Fermi velocities calculated for crystals of space group R-3m

The following table contains Fermi velocities for 9 crystals of space group R-3m. The values were calculated with VASP at the TPSS level. All crystal structures had first been relaxed with PBEsol before the values were calculated. The mean atomic mass given in the table is derived from the formula, not from the calculations.

```
crystal  mean Fermi velocity (×10⁵ m/s)  mean atomic mass (u)
LaPd2Si                            5.69                  95.0
TiMo                               4.18                  71.9
TaAgP2                             3.98                  87.7
NbMo                               5.93                  94.4
WMo                                6.75                 139.9
VAgP2                              3.23                  55.2
AuPd                               5.21                 151.7
TaMo                               5.74                 138.4
NbAgP2                             3.57                  65.7
```

The mean atomic mass is mostly higher where the Fermi velocity is higher. Against this trend, the mean atomic mass of NbMo (94.4 u) is lower than that of AuPd (151.7 u), even though the Fermi velocity of NbMo (5.93 ×10⁵ m/s) is higher than that of AuPd (5.21 ×10⁵ m/s). A steady rise of the Fermi velocity is observed down the group in the series VAgP2 3.23 ×10⁵ m/s, NbAgP2 3.57 ×10⁵ m/s, TaAgP2 3.98 ×10⁵ m/s, in which only one element is changed.